This screening covered 19 films with (110) faces. Their electron affinity, band gap and ionisation energy were computed with HSE06@PBE in GPAW and are collected in the table. Before these calculations, all structures were relaxed with a different method, PBEsol.

```
crystal,crystal structure,film,electron affinity (eV),band gap (eV),ionisation energy (eV)
MgO(110),rock salt,13.4 Å,2.252,3.7,6.0
SrF2(110),fluorite,4.1 Å,1.007,7.9,8.9
KInS2(110),I-42d,10.1 Å,2.832,3.2,6.1
PbTe(110),rock salt,4.6 Å,3.349,1.5,4.9
InP(110),zinc blende,8.4 Å,3.683,1.9,5.6
BaO(110),rock salt,5.9 Å,1.363,2.3,3.7
NaSi2N3(110),Cmc2_1,4.8 Å,1.177,3.9,5.1
InAlSb2(110),I-42d,9.0 Å,3.703,1.3,5.0
SnSeS(110),Imma,5.3 Å,4.427,1.9,6.3
CsCl(110),CsCl type,17.2 Å,0.750,5.7,6.4
ZrSiO4(110),F-43m,8.8 Å,4.303,2.9,7.2
Zn3TeSe2(110),–,"12 Å, Te at the surface",3.312,2.3,5.6
C(110),diamond,"16.4 Å, H-capped",0.830,2.7,3.5
CsTlICl(110),P4mm,10.2 Å,1.874,3.4,5.3
AgCl(110),rock salt,15.4 Å,4.232,2.4,6.6
ZnS(110),zinc blende,17.1 Å,3.336,3.5,6.9
Zn3Se2O(110),–,"12 Å, O at the surface",4.438,1.4,5.8
CdTe(110),zinc blende,6.9 Å,3.399,2.2,5.6
LaSO(110),Cmce,10.7 Å,1.236,2.8,4.1
```

The band gap ranges from 1.3 eV for InAlSb2(110) to 7.9 eV for SrF2(110). There is a general trend for the band gap to fall as the electron affinity rises, although it does not hold for every crystal. The trend has exceptions. MgO(110) has a larger electron affinity than C(110) (2.252 eV against 0.830 eV), yet its band gap, 3.7 eV, is larger than that of C(110), 2.7 eV.